### Results for point defects in crystals that contain oxygen: density of states near the Fermi level, distance to the site's neighbours and change in volume per atom

The following table contains 8 point defects in crystals that contain oxygen. For each, the density of states near the Fermi level, distance to the site's neighbours and change in volume per atom were computed with r2SCAN in the unnamed code.

| crystal | crystal structure | defect | DOS within 0.4 eV of the Fermi level (states/eV per atom) | mean distance to neighbours (Å) | change in volume (%) |
|---|---|---|---|---|---|
| Zr3O | P6_322 | F-doped, cell of 24 atoms | 0.619 | 2.356 | 0.805 |
| IrO2 | P4_2/mnm | Sr-doped, cell of 24 atoms | 0.546 | 2.275 | 5.689 |
| PbO2 | Pnma | Ga-doped, cell of 24 atoms | 0.711 | 2.192 | -1.515 |
| CoPtO2 | R-3m | P-doped, cell of 28 atoms | 0.350 | 2.061 | 3.445 |
| CaCuO2 | P4/mmm | F-doped, cell of 32 atoms | 0.160 | 2.012 | 0.911 |
| RuO2 | P4_2/mnm | H-doped, cell of 24 atoms | 0.592 | 1.919 | -0.832 |
| Ba2CuO3 | Immm | 16.7% N | 0.280 | 1.854 | 0.902 |
| SrCaRu2O6 | Amm2 | H-doped, cell of 30 atoms | 0.649 | 1.839 | -0.441 |

Crystals with a higher density of states near the Fermi level tend to have a smaller change in volume per atom, although the relation is not strict. The tendency does not hold for Sr-doped IrO2 and F-doped CaCuO2: with 0.546 states/eV per atom the density of states near the Fermi level of Sr-doped IrO2 is higher than the 0.160 states/eV per atom of F-doped CaCuO2, while the change in volume per atom of Sr-doped IrO2, 5.689 %, is larger than that of F-doped CaCuO2, 0.911 %. At the two ends of the range in change in volume per atom are Ga-doped PbO2, with -1.515 %, and Sr-doped IrO2, with 5.689 %.